Surface energy and density of states near the Fermi level in films with (10-10) faces that contain tin

Using VASP 6.6.1 and the r2SCAN method, we computed the surface energy and density of states near the Fermi level for 6 films with (10-10) faces that contain tin, and the table gathers them in one place.

| crystal | crystal structure | film | surface energy (J/m²) | DOS within 0.2 eV of the Fermi level (states/eV per atom) |
|---|---|---|---|---|
| ZrHfSn(10-10) | P-62m | 6.7 Å | 1.94 | 1.3 |
| Ti3Sn(10-10) | P6_3/mmc | 15.2 Å | 1.65 | 1.2 |
| Ni3Sn(10-10) | P6_3/mmc | 9.1 Å | 1.45 | 1.0 |
| CoCuSn2(10-10) | P-3m1 | 6.9 Å | 1.12 | 0.6 |
| PtSn(10-10) | NiAs type | 3.6 Å | 1.03 | 0.5 |
| CuSn(10-10) | NiAs type | 3.6 Å | 0.71 | 0.5 |

No crystal here exceeds ZrHfSn(10-10) in surface energy, which reaches 1.94 J/m², and none falls below CuSn(10-10), at 0.71 J/m². The surface energy and the density of states near the Fermi level are broadly linked, in that crystals with a higher surface energy mostly show a higher density of states near the Fermi level.